### Net spin moment per atom and density of states near the Fermi level of crystals that contain cobalt

Below are 14 crystals that contain cobalt. For each one the table gives the net spin moment per atom and density of states near the Fermi level, as calculated with PBE in Quantum ESPRESSO.

```
crystal    structure  net moment per atom (μB)  DOS within 0.2 eV of the Fermi level (states/eV per atom)
Mn2CoPd       P4/mmm                      2.28                                                       0.44
CoAg           P-3m1                      0.86                                                       0.59
CoGe       CsCl type                      0.43                                                       0.62
CsLiCoF4      P4/mmm                      0.43                                                       0.68
AlCo            Pmm2                      0.43                                                       0.78
Fe2CoPd          R3m                      1.90                                                       0.86
Co5Cu          P-6m2                      1.37                                                       0.87
CoCu3         P4/mmm                      0.38                                                       0.88
FeCo2Ni         Cmmm                      1.66                                                       0.91
Co7Cu           Cmm2                      1.47                                                       0.96
CrCoAs         P-62m                      1.08                                                       0.96
Fe2CoNi       I4/mmm                      1.87                                                       1.00
BaCo2Bi2O     P4/mmm                      0.58                                                       1.09
Cr6CoCu        P-6m2                      0.13                                                       1.49
```

Knowing the net spin moment per atom of a crystal in this set tells you little about its density of states near the Fermi level. On average, the density of states near the Fermi level is 1.05 states/eV per atom for the 4 crystals that contain copper, and 0.79 states/eV per atom for the others.